The table lists 8 crystals that contain phosphorus together with their formation energy and elastic constant C11. All values were calculated with MACE-MPA-0 in MACE.

\begin{tabular}{lrrr}
\hline
crystal & structure & formation energy (eV/atom) & C11 (GPa) \\
\hline
Sn3P4 & P-43m & 0.06 & 67.1 \\
In6As3P2N & P31m & -0.14 & 95.4 \\
In7As6P & R3m & -0.24 & 90.3 \\
AlIn4As3P2 & R3m & -0.28 & 104.1 \\
AuPO2 & R-3m & -0.45 & 108.2 \\
AlPS4 & I-4 & -0.56 & 46.3 \\
Sc2InP3 & P-6m2 & -0.85 & 160.2 \\
NaScPBr & R3m & -1.31 & 77.5 \\
\hline
\end{tabular}

Now we compare the elastic constant C11 with the formation energy. In this table, no clear relation between them can be seen. For Sn3P4 the formation energy is 0.06 eV/atom, the highest value in the table. For NaScPBr it is -1.31 eV/atom, the lowest value. The mean formation energy depends on the group. It is -0.22 eV/atom for the 3 crystals that contain arsenic. It is -0.62 eV/atom for those that do not.